Calculations with r2SCAN+D3(BJ) in VASP give the density of states near the Fermi level and distance to the site's neighbours of the 7 point defects in crystals that contain selenium shown in the table.

```
crystal      crystal structure                      defect  DOS within 0.4 eV of the Fermi level (states/eV per atom)  mean distance to neighbours (Å)
ZrPtTeSe3                 P3m1  Bi-doped, cell of 24 atoms                                                      0.343                           2.7369
Hf2TeSe2S                 P3m1  Sb-doped, cell of 24 atoms                                                      0.171                           2.9272
NbWSe4                   P-6m2  As-doped, cell of 24 atoms                                                      0.507                           2.5314
TaMoSe2S2                P-6m2  Cl-doped, cell of 24 atoms                                                      0.280                           2.5805
ZrHf2Te3Se3               P3m1                    16.7% Cl                                                      0.242                           2.6902
HfWTe2Se2                P-6m2  As-doped, cell of 24 atoms                                                      0.362                           2.5917
TaWSe2S2                  P3m1  Cl-doped, cell of 24 atoms                                                      0.365                           2.5077
```

A larger distance to the site's neighbours mostly goes with a lower density of states near the Fermi level in this table. Compare Bi-doped ZrPtTeSe3 and Cl-doped TaMoSe2S2: the distance to the site's neighbours is 2.7369 Å for Bi-doped ZrPtTeSe3 and 2.5805 Å for Cl-doped TaMoSe2S2, so Bi-doped ZrPtTeSe3 has the larger distance to the site's neighbours. Its density of states near the Fermi level, however, is higher: 0.343 states/eV per atom against 0.280 states/eV per atom. For the 3 entries that contain tungsten, the density of states near the Fermi level averages 0.411 states/eV per atom. For all other entries it averages 0.259 states/eV per atom.